This entry holds the maximum gap near the Fermi level and change in volume per atom of 15 point defects in crystals that contain sulfur, as calculated with PBEsol in CP2K.

| crystal | crystal structure | defect | max. gap near the Fermi level (eV) | change in volume (%) |
|---|---|---|---|---|
| Pb2SeS | R-3m | 25% P | 0.23 | -1.4 |
| ZnCdSeS | R3m | Al-doped, cell of 32 atoms | 0.27 | 1.5 |
| CuSbS2 | Pnma | 12.5% Zn | 0.29 | 0.5 |
| CuInS2 | I-42d | 25% Li | 0.30 | -3.1 |
| BaAg2S2 | C2/m | 12.5% As, −3% biaxial strain in the (10-10) plane | 0.41 | 0.8 |
| Sr2ZnCu2S2O2 | I4/mmm | 10% Cl | 0.53 | 5.0 |
| BaS | I4/mmm | 25% Sb, +1% biaxial strain in the (001) plane | 0.73 | 3.9 |
| K2Sb4S7 | C2/c | Pb-doped, cell of 26 atoms | 0.81 | 0.4 |
| TlBS3 | P2_1/c | 12.5% Si | 0.90 | 0.2 |
| SnS2 | Fd-3m | Cl-doped, cell of 24 atoms | 0.93 | 0.7 |
| BaZrS3 | Pnma | 8.33% Cl | 1.00 | 0.1 |
| CdS | zinc blende | Re-doped, cell of 32 atoms | 1.16 | -0.7 |
| AlAgS2 | P3m1 | 5.56% Se | 1.54 | 1.4 |
| Li3BS3 | Pnma | Ge-doped, cell of 28 atoms | 1.60 | -3.7 |
| Al2CdS4 | I-4 | 10% Si | 2.59 | 1.6 |

Sorting by change in volume per atom does not bring the maximum gaps near the Fermi level into any recognisable order.